The following 7 crystals with the rock-salt structure are listed with their band gaps, as calculated in VASP with RPBE+D4. Mean atomic masses are taken from the formulas, not from the calculations.

```
crystal	band gap (eV)	mean atomic mass (u)
NaF	6.17	21.0
CaSe	2.13	59.5
AgBr	0.84	93.9
SnSe	0.71	98.8
SnTe	0.66	123.2
PbS	0.46	119.6
CdTe	0.00	120.0
```

- Band gap and mean atomic mass tend to move in opposite directions: where band gap is larger, mean atomic mass is mostly lower.
- SnTe and PbS depart from this. The band gap of SnTe is larger (0.66 eV against 0.46 eV), but its mean atomic mass is higher (123.2 u against 119.6 u).
- Band gap: maximum 6.17 eV (NaF), minimum 0.00 eV (CdTe).